# Computed maximum atomic spin moment and volume per atom for a set of crystals of space group P6/mmm

This memo collects calculated maximum atomic spin moment and volume per atom for 11 crystals of space group P6/mmm. The calculations were run with PBE+U in VASP. Unlike the other columns, the mean atomic mass comes from the formula alone, not from the calculations.

```
crystal      max. spin moment of an atom (μB)  volume per atom (Å³)  mean atomic mass (u)
Eu3Co11C4                                6.74                  12.0                    64
Eu5Ag19B6                                6.79                  18.7                    96
GdGa9Co2                                 7.04                  17.2                    75
Eu3Pd13B2                                6.71                  17.6                   103
EuGa6Co6                                 6.70                  14.1                    71
Ca2EuZn9Ni6                              6.72                  16.1                    65
GdFeNi3B                                 7.03                  12.8                    67
Gd3Fe11Si4                               7.05                  14.5                    67
Gd2HgSi3                                 6.94                  21.1                   100
CaGdNi8B2                                6.89                  12.6                    57
GdFe6Si6                                 6.96                  12.8                    51
```

There is no clear connection between the mean atomic mass and the maximum atomic spin moment of these crystals. The maximum atomic spin moment ranges from 6.70 μB for EuGa6Co6 to 7.05 μB for Gd3Fe11Si4.

It should be kept in mind that some of these crystals exist only on paper. Calculations like these cannot show whether they can be made.